### Calculated distance to the site's neighbours and density of states near the Fermi level of point defects in crystals that contain carbon

The 14 point defects in crystals that contain carbon in the table were treated with SCAN in VASP, and their distance to the site's neighbours and density of states near the Fermi level are given as calculated.

```
crystal    crystal structure                                                              defect  mean distance to neighbours (Å)  DOS within 0.4 eV of the Fermi level (states/eV per atom)
Hf4NbC5               I4/mmm                                                               10% O                            2.327                                                        0.2
Ta5Al2C3                R-3m                                                              25% Ge                            2.910                                                        0.3
Ti3CN2                 P-3m1                                           O-doped, cell of 24 atoms                            2.210                                                        0.4
Hf2TiC2N                I4mm                                          Mo-doped, cell of 30 atoms                            2.276                                                        0.2
Hf2Ti2CN3                R3m                                                            12.5% Zr                            2.247                                                        0.3
Si3C2                   R-3m                                           B-doped, cell of 40 atoms                            1.946                                                        0.1
HfTi2CN2                P3m1                                                               25% V                            2.128                                                        0.4
LaRh2B2C              I4/mmm                                          Lu-doped, cell of 30 atoms                            2.594                                                        0.3
Ti5Al2C3                R-3m                                                            6.67% Nb                            2.225                                                        0.3
HfNbCN                   R3m                                          Mo-doped, cell of 28 atoms                            2.261                                                        0.3
HfC                   I4/mmm                     25% Sc, +0.5% biaxial strain in the (001) plane                            2.325                                                        0.3
TaC                   I4/mmm  N-doped, −1.6% biaxial strain in the (001) plane, cell of 32 atoms                            2.285                                                        0.3
Ta5NbC6                 P2/m                                          Hf-doped, cell of 24 atoms                            2.258                                                        0.3
Ta4CN                  P-3m1                                           S-doped, cell of 24 atoms                            2.308                                                        0.4
```

The density of states near the Fermi level and the distance to the site's neighbours show no clear relation in this table.